Comparison of lattice parameters b across crystals of space group Pmmm that contain nitrogen

For 17 crystals of space group Pmmm that contain nitrogen, the lattice parameters b were calculated with PBEsol, using Quantum ESPRESSO, and the results are collected in the following table. Unlike the other columns, the mean atomic mass is obtained from the formula alone and was not calculated.

```
crystal      mean atomic mass (u)   b (Å)
Sc3AlN4                      27.2  4.4172
Ti4CN3                       30.7  4.2175
Sc3GaN4                      32.6  4.4508
YSc5N6                       33.1  4.5465
YAl2GaN4                     33.6  4.4844
Ti2NbN3                      38.4  4.2749
YAl2InN4                     39.2  4.5281
Mn3Al2Co3N2                  42.4  3.6995
Ti2INF2                      45.8  3.9038
HfTi2CrN4                    47.8  4.2954
Zr5TiN6                      49.0  4.5081
Mn3Ga2Co3N2                  50.9  3.7055
Y3ScIn2N6                    52.1  4.7246
Nb4CN3                       53.2  4.3879
Hf2TiNbN4                    69.2  4.4051
Hf3TiN4                      79.9  4.4378
Hf3VN4                       80.3  4.4380
```

If the crystals are sorted by lattice parameter b, the values of mean atomic mass show no recognisable trend.